For 6 crystals that contain oxygen I calculated the static permittivity, electronic permittivity and band gap with PBE, using VASP 6.6.1. The results are in the table.

| crystal | structure | static relative permittivity | electronic relative permittivity | band gap (eV) |
|---|---|---|---|---|
| Al2O3 | I4/mmm | 7.81 | 2.695 | 4.32 |
| LiClO4 | Cmcm | 8.22 | 2.284 | 5.74 |
| TiO2 | Fd-3m | 7.45 | 3.224 | 3.23 |
| Ba2LiReO6 | Fm-3m | 30.93 | 4.717 | 1.83 |
| Li3Al2GaO6 | P31m | 8.51 | 3.286 | 1.37 |
| Al3InO6 | R3 | 12.47 | 3.708 | 3.51 |

Crystals with a higher electronic permittivity mostly had a smaller band gap. One exception was Ba2LiReO6: its electronic permittivity was higher than that of Li3Al2GaO6 (4.717 against 3.286), yet its band gap was larger (1.83 eV against 1.37 eV). With almost equal electronic permittivity, 3.224 for TiO2 and 3.286 for Li3Al2GaO6, the two still differed clearly in band gap, 3.23 eV against 1.37 eV.